The following table summarises calculated minimum direct gap, effective electron mass and effective hole mass for 10 crystals of three elements, obtained with PBE in FLEUR. The crystal structures were not relaxed with the method used for the properties but, in a preceding step, with PBEsol. The mean atomic mass given in the table is not a calculated result but follows directly from the chemical formula.

```
crystal,structure,minimum direct gap (eV),electron mass (mₑ),mean atomic mass (u),hole mass (mₑ)
LiCoO2,R-3m,1.161,1.59,24.5,3.9
MgAl2O4,spinel,5.341,0.38,20.3,2.5
Si3CO8,C2/m,3.102,0.72,18.7,1.5
AlInO3,P6_3/mmc,2.698,0.27,38.0,1.5
CsRbI2,P-3m1,3.920,0.34,118.0,1.2
LiAgCl2,P4/mmm,3.756,0.30,46.4,0.7
ZnCdSe2,P3m1,0.778,0.08,83.9,0.2
Ca5As3H,P6_3/mcm,0.512,0.94,47.4,0.2
CdHgS2,P-4m2,0.303,0.04,94.3,0.1
SnPb4Te5,I4/mmm,0.450,0.13,158.6,0.1
```

In these crystals, a larger effective hole mass generally goes along with a lower mean atomic mass. A counterexample is provided by CsRbI2, whose effective hole mass of 1.2 mₑ is larger than the 0.2 mₑ of Ca5As3H, while its mean atomic mass of 118.0 u is higher than that of Ca5As3H, which is 47.4 u. Likewise, LiCoO2 does not follow the tendency when set beside Si3CO8. Its effective hole mass of 3.9 mₑ is larger than the 1.5 mₑ of Si3CO8, while its mean atomic mass, at 24.5 u, is higher than the 18.7 u of Si3CO8. Taking the 4 crystals that contain oxygen as one group, their mean effective hole mass comes to 2.4 mₑ, against 0.4 mₑ for all other crystals in the table.